## Computed maximum gap near the Fermi level and distance to the site's neighbours: boron-doped crystals

The table lists maximum gap near the Fermi level and distance to the site's neighbours for 8 boron-doped crystals, calculated with r2SCAN in VASP.

| crystal | crystal structure | defect | max. gap near the Fermi level (eV) | mean distance to neighbours (Å) |
|---|---|---|---|---|
| BeO | P4_2/mnm | B-doped, cell of 32 atoms | 7.695 | 1.513 |
| Li2SiO3 | Cmc2_1 | B-doped, cell of 36 atoms | 5.091 | 1.479 |
| Si5GeN8 | Cc | B-doped, cell of 28 atoms | 4.614 | 1.597 |
| MgO2 | Pa-3 | B-doped, cell of 48 atoms | 2.340 | 1.256 |
| GaN | zinc blende | B-doped, cell of 32 atoms | 2.291 | 1.655 |
| SiC | Cm | B-doped, cell of 32 atoms | 1.991 | 1.737 |
| Si9Ge | I-4 | B-doped, cell of 30 atoms | 0.662 | 2.067 |
| Cu2HgSiTe4 | I-42m | B-doped, cell of 32 atoms | 0.319 | 2.318 |

Where the distance to the site's neighbours is larger, the maximum gap near the Fermi level is usually smaller. One case against the tendency is B-doped BeO versus B-doped MgO2: distance to the site's neighbours 1.513 Å against 1.256 Å, but maximum gap near the Fermi level 7.695 eV against 2.340 eV, so the maximum gap near the Fermi level of B-doped BeO is larger. For the 3 entries that contain oxygen, the mean maximum gap near the Fermi level comes to 5.042 eV, compared with 1.975 eV for the rest. Values of maximum gap near the Fermi level run from 0.319 eV (B-doped Cu2HgSiTe4) up to 7.695 eV (B-doped BeO).